# Computed density and volume per atom of crystals of space group P-6 that contain nitrogen

The density and volume per atom shown here were obtained from MACE-MPA-0 calculations in MACE for 6 crystals of space group P-6 that contain nitrogen. The mean atomic mass was not calculated in the runs. It was worked out from the chemical formula.

<table>
<tr><th>crystal</th><th>mean atomic mass (u)</th><th>density (g/cm³)</th><th>volume per atom (Å³)</th></tr>
<tr><td>Ti3Si3N8</td><td>24.3</td><td>3.33</td><td>12.1</td></tr>
<tr><td>Zr3Si3N8</td><td>33.6</td><td>4.12</td><td>13.5</td></tr>
<tr><td>V3Ga3N8</td><td>33.9</td><td>4.21</td><td>13.3</td></tr>
<tr><td>Hf3Si3N8</td><td>52.3</td><td>6.47</td><td>13.4</td></tr>
<tr><td>NbMo2N3</td><td>54.5</td><td>8.16</td><td>11.1</td></tr>
<tr><td>HfTa2N3</td><td>97.1</td><td>13.81</td><td>11.7</td></tr>
</table>

Of all the crystals in the table, HfTa2N3 had the highest density (13.81 g/cm³), and Ti3Si3N8 had the lowest density (3.33 g/cm³). Sorted by mean atomic mass, the table was also sorted by density, with no crystal out of place. The mean density was 4.64 g/cm³ for the 3 crystals that contain silicon and 8.73 g/cm³ for the remaining ones.